Results for films that contain titanium: mean nearest-neighbour distance and density of states near the Fermi level

We calculated the mean nearest-neighbour distance and density of states near the Fermi level of 8 films that contain titanium with PBE, using the unnamed plane-wave code. The results are collected in the table.

```
crystal,crystal structure,film,mean nearest-neighbour distance (Å),DOS within 0.2 eV of the Fermi level (states/eV per atom)
TiTa3(110),Fm-3m,4.7 Å,2.6629,1.35
TiAl2Ni(100),I4/mmm,6.5 Å,2.5827,0.95
Ti2AlC(11-20),P6_3/mmc,6.1 Å,2.2084,0.77
Ti3CoPd2Ge3(010),Amm2,11.5 Å,2.5144,0.75
TiSiGe(001),C2/c,4.4 Å,2.5285,0.75
TiSi(010),–,"9 Å, Si at the surface",2.4612,0.60
HfTi3CN3(11-20),R3m,6.2 Å,2.0238,0.53
ZrTiC2(110),P4/mmm,15.9 Å,2.2216,0.16
```

Of the crystals in the table, TiTa3(110) has the highest density of states near the Fermi level (1.35 states/eV per atom) and ZrTiC2(110) the lowest (0.16 states/eV per atom). There is a tendency for the density of states near the Fermi level to be higher when the mean nearest-neighbour distance is larger. One exception is TiSi(010). Its mean nearest-neighbour distance is larger than that of Ti2AlC(11-20) (2.4612 Å against 2.2084 Å), and still its density of states near the Fermi level, at 0.60 states/eV per atom, is lower than that of Ti2AlC(11-20), at 0.77 states/eV per atom. Although Ti2AlC(11-20) and ZrTiC2(110) agree closely in mean nearest-neighbour distance (2.2084 Å, 2.2216 Å), they differ clearly in density of states near the Fermi level (0.77 states/eV per atom, 0.16 states/eV per atom).